## Films that contain magnesium: mean nearest-neighbour distance and surface energy

Below are the mean nearest-neighbour distance and surface energy for 16 films that contain magnesium, calculated with rigid-ion Morse as implemented in LAMMPS.

| crystal | crystal structure | film | mean nearest-neighbour distance (Å) | surface energy (J/m²) |
|---|---|---|---|---|
| MgZn3O4(11-20) | P3m1 | 6.6 Å | 1.93 | 1.3 |
| MgSnO3(11-20) | R-3 | 10.6 Å | 1.99 | 1.9 |
| Mg4ZnO5(110) | I4/m | 4.7 Å | 2.02 | 1.7 |
| MgZnO2(010) | Pmc2_1 | 22.4 Å | 1.96 | 1.2 |
| Mg3ZnO4(110) | P4/mmm | 8.5 Å | 2.10 | 1.1 |
| Mg3Zn2O5(100) | C2/m | 13.0 Å | 2.01 | 2.8 |
| Mg5ZnO6(100) | C2/m | 12.7 Å | 2.11 | 1.1 |
| MgTi2O5(001) | Cmcm | 14.8 Å | 1.86 | 1.4 |
| MgCo3O4(100) | C2/m | 14.3 Å | 2.03 | 2.5 |
| MgZn4O5(100) | C2/m | 4.3 Å | 1.91 | 2.9 |
| MgSiO3(100) | C2/m | 10.4 Å | 1.76 | 1.2 |
| Mg2ZnO3(10-10) | P-3m1 | 7.7 Å | 1.97 | 2.8 |
| MgZn2O3(100) | C2/m | 8.9 Å | 2.03 | 2.0 |
| MgCoO2(100) | Pmn2_1 | 4.9 Å | 1.94 | 1.2 |
| MgTiO3(0001) | R-3 | 9.2 Å | 1.93 | 1.1 |
| MgO(110) | rock salt | 13.5 Å | 2.08 | 2.0 |

Sorting by mean nearest-neighbour distance tells little about the surface energy here, as the two do not appear to be related.